### Crystals of space group P-1 that contain aluminium: lattice parameter b and band gap

The table below lists the lattice parameter b and band gap of 9 crystals of space group P-1 that contain aluminium, all calculated with PBEsol in VASP 6.6.1. Calculations like these do not tell us whether all of these crystals can actually be made, and some of them exist only on paper.

| crystal | b (Å) | band gap (eV) |
|---|---|---|
| Y4Al2Si4SnPb | 7.2707 | 0.0 |
| Al2SiO5 | 7.1426 | 5.5 |
| Sc3Al2InN6 | 6.8971 | 1.3 |
| Sc6Al3Ga2InN12 | 6.2081 | 1.2 |
| ZnAl3In | 5.5969 | 0.0 |
| V2AlGaO8 | 5.4188 | 1.9 |
| Li9Al4 | 5.3415 | 0.0 |
| AlAgPt2F12 | 5.3157 | 1.4 |
| MgAl4 | 5.0000 | 0.0 |

The lattice parameter b does not follow the band gap in any clear way in this set.